**Work function and density of states near the Fermi level for a set of films that contain zinc**

The work function and density of states near the Fermi level given here for 7 films that contain zinc are calculated values, obtained with PBEsol in GPAW.

```
crystal          crystal structure                     film  work function (eV)  DOS within 0.2 eV of the Fermi level (states/eV per atom)
Ti2Zn(001)                  I4/mmm                    5.4 Å                 4.1                                                       2.59
ZnAl4Cu(100)                  I422                   12.2 Å                 4.4                                                       0.39
ZnSnTe2(001)                     –  13 Å, Zn at the surface                 4.9                                                       0.37
Zr2ZnPd(110)                P4/mmm                    9.5 Å                 4.3                                                       1.24
ZnCuAgPt(110)                    –   9 Å, Ag at the surface                 4.9                                                       0.36
Zn2Ga4Au3(111)                   –  10 Å, Zn at the surface                 4.2                                                       0.38
BaZnGaPt(11-20)                R3m                    4.4 Å                 2.7                                                       0.73
```

Crystals with a higher density of states near the Fermi level tend to have a smaller work function. One departure is seen for Ti2Zn(001), whose density of states near the Fermi level of 2.59 states/eV per atom is higher than the 0.73 states/eV per atom of BaZnGaPt(11-20), while its work function of 4.1 eV is larger than the 2.7 eV of BaZnGaPt(11-20). The density of states near the Fermi level ranges from 0.36 states/eV per atom for ZnCuAgPt(110) to 2.59 states/eV per atom for Ti2Zn(001).